For 9 crystals of space group R3, the minimum direct gaps were determined by calculation. The method was PBE0@PBE and the code was GPAW 26.7.0. All structures had been optimised with r2SCAN before the present calculations. Unlike the other columns, the mean atomic mass is determined by the formula and not by calculation.

```json
[
  {"crystal": "CsZnAs3O6", "minimum direct gap (eV)": 5.13, "mean atomic mass (u)": 47.19},
  {"crystal": "Al2Se3", "minimum direct gap (eV)": 2.75, "mean atomic mass (u)": 58.18},
  {"crystal": "Ag6SbPS6", "minimum direct gap (eV)": 3.18, "mean atomic mass (u)": 70.88},
  {"crystal": "Mg2HfGeO6", "minimum direct gap (eV)": 6.63, "mean atomic mass (u)": 39.57},
  {"crystal": "Zn2SiSnO6", "minimum direct gap (eV)": 5.18, "mean atomic mass (u)": 37.35},
  {"crystal": "ZnCdSiGeO6", "minimum direct gap (eV)": 5.17, "mean atomic mass (u)": 37.45},
  {"crystal": "MgHfCdGeO6", "minimum direct gap (eV)": 5.47, "mean atomic mass (u)": 48.38},
  {"crystal": "CsCdAs3O6", "minimum direct gap (eV)": 4.72, "mean atomic mass (u)": 51.46},
  {"crystal": "Na2BiSbO6", "minimum direct gap (eV)": 4.01, "mean atomic mass (u)": 47.27}
]
```

Across the table, the minimum direct gap spans from 2.75 eV in Al2Se3 up to 6.63 eV in Mg2HfGeO6. On the whole, the data show an inverse tendency, with a smaller minimum direct gap mostly found alongside a higher mean atomic mass. Comparing Mg2HfGeO6 with Zn2SiSnO6 illustrates a departure from the trend. With a mean atomic mass of 39.57 u against 37.35 u, Mg2HfGeO6 might be expected to follow the pattern, yet its minimum direct gap of 6.63 eV is larger than the 5.18 eV found for Zn2SiSnO6. Likewise, MgHfCdGeO6 exceeds CsZnAs3O6 in mean atomic mass, with a higher value of 48.38 u against 47.19 u, whilst its minimum direct gap of 5.47 eV is larger than the 5.13 eV obtained for CsZnAs3O6. The mean minimum direct gap is 5.76 eV for the 3 crystals that contain germanium and 4.16 eV for all others.